The band gaps of crystals that contain tin

Calculations with r2SCAN+rVV10 in VASP give the band gaps of 11 crystals that contain tin, collected in the table. Prior relaxation of the structures used rev-vdW-DF2. The mean atomic mass requires no calculation, as the formula determines it.

```
crystal            band gap (eV)  mean atomic mass (u)
Pt2SnTe6 (P-3m1)            0.00                141.61
Pt2Sn2Se7S (P3m1)           0.00                101.04
GeSn4C5 (R3m)               0.00                 60.75
VMoSnSe6 (P3m1)             0.00                 82.16
Si3Ge2SnC2 (R3m)            0.00                 46.53
CdSn3S4 (P4mm)              0.19                 74.60
SnO (P4/nmm)                0.23                 67.35
SnPb3Te2Se2 (Pm)            0.46                144.18
SnPS3 (C2/m)                0.98                 49.17
GeSnI2F2 (R-3m)             1.19                 80.52
Ge3SnI8 (P-6m2)             1.31                112.65
```

Across these crystals, the mean atomic mass does not follow the band gap in any evident way.